## Calculated volume per atom, minimum direct gap, density and transverse speed of sound of crystals of three elements

The table below lists the volume per atom, minimum direct gap, density and transverse speed of sound of 11 crystals of three elements. All values were calculated with r2SCAN in the unnamed code.

| crystal | volume per atom (Å³) | minimum direct gap (eV) | density (g/cm³) | transverse speed of sound (km/s) |
|---|---|---|---|---|
| GaAlN2 (P4/mmm) | 8.83 | 2.9 | 5.86 | 5.742 |
| Sc3InN4 (R-3m) | 11.69 | 2.0 | 5.43 | 5.056 |
| Ga2MoO6 (P4_2/mnm) | 10.32 | 1.0 | 5.93 | 4.186 |
| AgPO3 (Fd-3m) | 9.67 | 1.4 | 6.42 | 4.016 |
| MgCo2O4 (spinel) | 9.42 | 1.8 | 5.19 | 4.013 |
| GeSn3O8 (C2/m) | 11.35 | 1.8 | 6.79 | 3.973 |
| Si4GeSn (P3m1) | 22.80 | 0.5 | 3.69 | 3.873 |
| FeTeS (Pmn2_1) | 17.27 | 0.9 | 6.91 | 3.680 |
| ScAuSn (half-Heusler) | 22.51 | 1.5 | 8.87 | 2.394 |
| K4CdP2 (R-3m) | 36.09 | 1.3 | 2.17 | 1.998 |
| InCuTe2 (I-42d) | 30.32 | 0.4 | 5.94 | 1.920 |

Looking down the table, one sees that the transverse speed of sound mostly runs opposite to the volume per atom: crystals with a larger volume per atom usually have a lower transverse speed of sound. A comparison of Sc3InN4 with MgCo2O4 runs against this tendency: Sc3InN4 has a larger volume per atom (11.69 Å³ against 9.42 Å³), and yet its transverse speed of sound, 5.056 km/s, is higher than the 4.013 km/s of MgCo2O4.